Ionisation energy, mean nearest-neighbour distance, electron affinity and minimum direct gap of single layers

The table below lists the ionisation energy, mean nearest-neighbour distance, electron affinity and minimum direct gap of 8 single layers, calculated with AM05 in Quantum ESPRESSO.

| crystal | ionisation energy (eV) | mean nearest-neighbour distance (Å) | electron affinity (eV) | minimum direct gap (eV) |
|---|---|---|---|---|
| ZrSnS4 | 6.4 | 2.55 | 6.222 | 0.8 |
| HfSnS4 | 6.5 | 2.54 | 6.185 | 1.0 |
| Zr3HfS8 | 6.3 | 2.54 | 5.266 | 1.0 |
| PtS2 | 6.3 | 2.37 | 4.450 | 1.9 |
| PtSe2 | 5.7 | 2.49 | 4.257 | 1.6 |
| PtTe2 | 4.7 | 2.67 | 3.941 | 1.1 |
| MoSe2 | 5.3 | 2.51 | 3.707 | 1.6 |
| MoTe2 | 4.9 | 2.70 | 3.646 | 1.2 |

Sorting the table by electron affinity shows the ionisation energy changing in the same direction in most cases, if not in all. Compare ZrSnS4 with HfSnS4. The former has the larger electron affinity, 6.222 eV against 6.185 eV, but its ionisation energy is lower, 6.4 eV against 6.5 eV. Separating out the 4 crystals that contain sulfur gives a mean electron affinity of 5.531 eV for that group and 3.888 eV for the remainder. No crystal here exceeds ZrSnS4 in electron affinity, and none falls below MoTe2, whose value of 3.646 eV compares with 6.222 eV for ZrSnS4.